## Formation energy and mean nearest-neighbour distance in a set of crystals that contain titanium

All 13 crystals that contain titanium in the table were run with PET-OMat-S in UPET, and the columns give formation energy and mean nearest-neighbour distance.

| crystal | formation energy (eV/atom) | mean nearest-neighbour distance (Å) |
|---|---|---|
| ZrTi2 (I4/mmm) | 0.08 | 2.8319 |
| TiIn (WC type) | -0.03 | 3.0138 |
| Zr2TiAl (Heusler) | -0.15 | 2.9575 |
| TiNbAl2 (R-3m) | -0.15 | 2.8729 |
| TiNiRuW (P4mm) | -0.17 | 2.5468 |
| TiAl2W (I4/mmm) | -0.22 | 2.7549 |
| TiPdGe (P4/nmm) | -0.45 | 2.5840 |
| TiGe (rock salt) | -0.48 | 2.5974 |
| Ti3Ir (Pm-3n) | -0.61 | 2.5807 |
| Ti2Ge (P-62m) | -0.62 | 2.6227 |
| Ti2CN (Imm2) | -0.82 | 2.1546 |
| Ti2TaC3 (P-3m1) | -0.84 | 2.1882 |
| Ti4CN3 (C2/m) | -1.58 | 2.1256 |

ZrTi2 has the highest formation energy here (0.08 eV/atom), and Ti4CN3 the lowest (-1.58 eV/atom). By and large, the formation energy is higher for crystals whose mean nearest-neighbour distance is larger. Ti2Ge goes against this: its mean nearest-neighbour distance is larger than that of TiNiRuW (2.6227 Å against 2.5468 Å), yet its formation energy is lower, -0.62 eV/atom against -0.17 eV/atom.